**Table of effective electron mass, mean nearest-neighbour distance and minimum direct gap for crystals of space group Pnnm**

We consider 11 crystals of space group Pnnm. Their effective electron mass, mean nearest-neighbour distance and minimum direct gap were computed in VASP 6.6.1 at the PBEsol level and are listed below.

| crystal | electron mass (mₑ) | mean nearest-neighbour distance (Å) | minimum direct gap (eV) |
|---|---|---|---|
| Mg3B2O6 | 0.4 | 1.5714 | 5.615 |
| Al2SiO5 | 0.4 | 1.7091 | 4.875 |
| CaI2 | 0.6 | 3.0916 | 3.334 |
| LaAuO2 | 0.4 | 2.1120 | 2.138 |
| LaAuS2 | 0.3 | 2.4514 | 1.438 |
| LiAuS2 | 0.8 | 2.4400 | 1.402 |
| OsP2 | 0.7 | 2.2753 | 1.114 |
| LiAgS2 | 0.5 | 2.4331 | 0.809 |
| OsSe2 | 0.3 | 2.4488 | 0.800 |
| Ca3In2P4 | 0.2 | 2.6669 | 0.701 |
| FeP2 | 1.2 | 2.2151 | 0.663 |

Of all entries, FeP2 has the largest effective electron mass (1.2 mₑ). At the other end stands Ca3In2P4, with 0.2 mₑ. The table gives no sign of a clear link between the effective electron mass and the mean nearest-neighbour distance.